Point defects in crystals that contain silicon compared by density of states near the Fermi level and defect formation energy

Calculations with PBE in GPAW supplied the density of states near the Fermi level and defect formation energy shown for the 17 point defects in crystals that contain silicon in this table.

| crystal | crystal structure | defect | DOS within 0.4 eV of the Fermi level (states/eV per atom) | defect formation energy (eV) |
|---|---|---|---|---|
| Si3Ge3C2 | P3m1 | C vacancy (next to 3 Ge and 1 Si), cell of 31 atoms | 0.17 | −0.308 |
| Si3C | P3m1 | Si-on-C antisite (site 1 of 3), cell of 36 atoms | 0.17 | −0.777 |
| Si3GeC2 | Pmm2 | Si vacancy (site 3 of 4), cell of 23 atoms | 0.18 | 0.247 |
| Si3GeSn2 | P3m1 | Si interstitial, cell of 25 atoms | 0.19 | 2.473 |
| Si2GeC | R3m | C-on-Ge antisite, cell of 28 atoms | 0.20 | −0.914 |
| Si5Ge2SnC4 | P3m1 | Sn-on-Si antisite (site 3 of 5), cell of 36 atoms | 0.20 | 1.782 |
| SiSn | R3m | Si vacancy (next to 1 Si and 3 Sn), cell of 31 atoms | 0.21 | 1.489 |
| Si3Ge4Sn | R3m | Ge vacancy (site 3 of 4), cell of 31 atoms | 0.22 | 1.389 |
| TaSi3Ge2C2 | Pm | Cu interstitial, cell of 33 atoms | 0.24 | 0.168 |
| CoNiSi4 | R-3m | Co vacancy, cell of 23 atoms | 0.27 | 2.867 |
| WSiC2 | P3m1 | C-on-Si antisite (site 1 of 2), cell of 32 atoms | 0.30 | 3.224 |
| Pt2Si3 | P6_3/mmc | Pt-on-Si antisite (4-fold site), cell of 30 atoms | 0.30 | 1.514 |
| W3MoSi7Ge | I4mm | Ge-on-W antisite (next to 2 Ge and 8 Si), cell of 24 atoms | 0.30 | 4.930 |
| Ta3Si4Ge2 | C2 | Si vacancy (next to 5 Si and 5 Ta), cell of 26 atoms | 0.31 | 2.094 |
| PtSi | Pnma | Si interstitial, cell of 33 atoms | 0.33 | 6.025 |
| CoSi2 | fluorite | Si vacancy, cell of 23 atoms | 0.46 | 2.411 |
| PdPtSi | half-Heusler | Si interstitial, cell of 25 atoms | 0.50 | 1.849 |

On the whole, the density of states near the Fermi level follows the defect formation energy. Where the defect formation energy is higher, the density of states near the Fermi level is usually higher too. Among the crystals that break the pattern are the Si interstitial in Si3GeSn2 and the Cu interstitial in TaSi3Ge2C2, where a higher defect formation energy for the Si interstitial in Si3GeSn2 (2.473 eV against 0.168 eV) goes with a lower density of states near the Fermi level (0.19 states/eV per atom against 0.24 states/eV per atom). The C-on-Si antisite in WSiC2 is also an exception when set beside the Si interstitial in PdPtSi, because its defect formation energy of 3.224 eV is higher than the 1.849 eV of the Si interstitial in PdPtSi while its density of states near the Fermi level of 0.30 states/eV per atom is lower than the 0.50 states/eV per atom of the Si interstitial in PdPtSi. Averaged over the 3 crystals that contain platinum, the density of states near the Fermi level is 0.38 states/eV per atom, against 0.24 states/eV per atom for the rest. The defect energies are for neutral defects, where atoms are exchanged with the pure elements.